Computed shear modulus and transverse speed of sound for crystals that contain scandium

The shear modulus and transverse speed of sound of 18 crystals that contain scandium are listed in the table below. All values were calculated at the PET-MAD-S 1.6 level with UPET.

```
crystal        structure  shear modulus (GPa)  transverse speed of sound (km/s)
ScTi2N3             Immm               163.21                             5.705
Sc6AlInN8             Cm               151.73                             5.564
Sc3AlInN5           P2/m               142.99                             5.216
Sc2Al3GaIn2N8       C2/m               141.31                             4.881
YSc4InN6            Cmmm               136.48                             5.063
Sc2AlIn3N6          Fmmm               128.99                             4.434
Sc3In2N5            Immm               125.93                             4.538
Sc3In2N5            R-3m               123.31                             4.487
YScAl4N6              Pm                96.08                             4.730
Sc4AlGa3N8           P-4                62.54                             3.811
Na2LiSc3S6          P2/m                52.83                             4.303
Sc2GeTe             R-3m                48.44                             3.063
Na3Sc3Ag6AsP5         P3                35.57                             2.570
Sc5GeTe4            I4/m                34.61                             2.523
Sc6VTe2            P-62m                33.36                             2.665
Ba2YScSe5         Cmc2_1                23.08                             2.156
Ba4Y2ScInSe10         Cm                20.73                             2.003
ScInAg2S4         P222_1                 9.06                             1.453
```

The highest transverse speed of sound in the table is found for ScTi2N3 (5.705 km/s), and the lowest for ScInAg2S4 (1.453 km/s). Crystals with a higher shear modulus tend to have a higher transverse speed of sound as well. An exception is found for Sc2AlIn3N6 and YScAl4N6. The shear modulus of Sc2AlIn3N6 is higher (128.99 GPa against 96.08 GPa), yet its transverse speed of sound is lower (4.434 km/s against 4.730 km/s).